Density and mean nearest-neighbour distance across crystals that contain nitrogen

Below are density and mean nearest-neighbour distance of 16 crystals that contain nitrogen. The values come from rVV10 calculations run in Quantum ESPRESSO 7.5. Atomic masses were taken from the formulas. They are not calculation output.

| crystal | structure | density (g/cm³) | mean atomic mass (u) | mean nearest-neighbour distance (Å) |
|---|---|---|---|---|
| H3C4N | P-1 | 1.4 | 8 | 1.166 |
| H3C8N2O2 | P2_1 | 1.7 | 11 | 1.217 |
| AlBN2 | Amm2 | 2.4 | 16 | 1.561 |
| GaN | P-6m2 | 4.9 | 42 | 1.871 |
| Ga2InN3 | Fmm2 | 5.5 | 49 | 1.910 |
| NbVN2 | P3m1 | 5.8 | 43 | 1.919 |
| AlGa4InN6 | Cmm2 | 6.1 | 42 | 1.971 |
| GaN | wurtzite | 5.8 | 42 | 1.977 |
| WMoN2 | P3m1 | 10.5 | 77 | 2.005 |
| Ta2VN3 | P-6 | 11.4 | 76 | 2.072 |
| Ga2PN | P-6m2 | 3.7 | 46 | 2.115 |
| NbVN2 | P-6m2 | 7.1 | 43 | 2.148 |
| InN | wurtzite | 6.5 | 64 | 2.197 |
| InN | zinc blende | 6.5 | 64 | 2.200 |
| Al2B2SbN3 | P-6m2 | 3.4 | 30 | 2.201 |
| MoBrN | P-6m2 | 6.7 | 63 | 2.386 |

As a rule, the mean atomic mass is higher in crystals whose density is higher. The tendency does not hold for AlGa4InN6 and Ga2PN. Despite a higher density (6.1 g/cm³ against 3.7 g/cm³), AlGa4InN6 has a lower mean atomic mass, 42 u against 46 u. Why Ga2PN is less dense than AlGa4InN6 even with heavier atoms: each atom of Ga2PN has 20.7 Å³, each atom of AlGa4InN6 only 11.5 Å³. As density is mean atomic mass over volume per atom, that accounts for it. For the 3 crystals that contain vanadium, the mean density comes to 8.1 g/cm³. The other crystals give 5.0 g/cm³. Of all entries, Ta2VN3 shows the highest density (11.4 g/cm³) and H3C4N the lowest (1.4 g/cm³).